**Debye temperatures of crystals of space group Imm2**

The table below lists the Debye temperatures of 7 crystals of space group Imm2, which I calculated with PET-OMat-S in UPET. The mean atomic mass was not a result of the calculations but followed from the formula.

| crystal | elastic Debye temperature (K) | mean atomic mass (u) |
|---|---|---|
| TiTaVB3 | 553.1 | 52.03 |
| Co3Re | 430.6 | 90.75 |
| Al2InAsP2 | 376.2 | 50.94 |
| Cu2GeTeS2 | 292.2 | 65.24 |
| InB2Sb3 | 291.8 | 83.62 |
| Ni2PdPt2 | 283.0 | 122.79 |
| Cd5Se4S | 188.5 | 91.00 |

In terms of Debye temperature, TiTaVB3 was at the top with 553.1 K and Cd5Se4S at the bottom with 188.5 K. Crystals with a higher mean atomic mass mostly had a lower Debye temperature.

This did not hold for Co3Re compared with Cu2GeTeS2. With a higher mean atomic mass of 90.75 u against 65.24 u, Co3Re still had a higher Debye temperature, 430.6 K against 292.2 K. With almost equal mean atomic mass, 90.75 u for Co3Re and 91.00 u for Cd5Se4S, the two still differed clearly in Debye temperature, 430.6 K against 188.5 K.